# Computed mean nearest-neighbour distance and surface energy of films that contain tin

The following 7 films that contain tin were calculated with PET-OMat-S. The program was UPET. The table shows their mean nearest-neighbour distance and surface energy.

| crystal | crystal structure | film | mean nearest-neighbour distance (Å) | surface energy (J/m²) |
|---|---|---|---|---|
| Na2CdSnSe4(010) | C2/m | 4.0 Å | 2.6741 | 0.1 |
| CuAg3Sn2(010) | Immm | 6.3 Å | 2.7918 | 0.6 |
| Nb2VSn(010) | Ama2 | 7.3 Å | 2.5760 | 2.0 |
| GeSn(10-10) | NiAs type | 14.2 Å | 2.8973 | 0.4 |
| InAgSn(010) | Cm | 10.6 Å | 2.9860 | 0.4 |
| Mg2ZnNiSn2(11-20) | R3m | 4.4 Å | 2.5840 | 0.7 |
| NiAg2Sn(100) | P4/nmm | 6.2 Å | 2.6719 | 0.8 |

An inverse trend is visible. Crystals with a higher surface energy mostly show a smaller mean nearest-neighbour distance. GeSn(10-10) is an exception. Its surface energy is higher than that of Na2CdSnSe4(010) (0.4 J/m² against 0.1 J/m²). Yet its mean nearest-neighbour distance, 2.8973 Å, is larger than that of Na2CdSnSe4(010), 2.6741 Å. At the top of the range lies InAgSn(010), with a mean nearest-neighbour distance of 2.9860 Å. At the bottom lies Nb2VSn(010), with 2.5760 Å.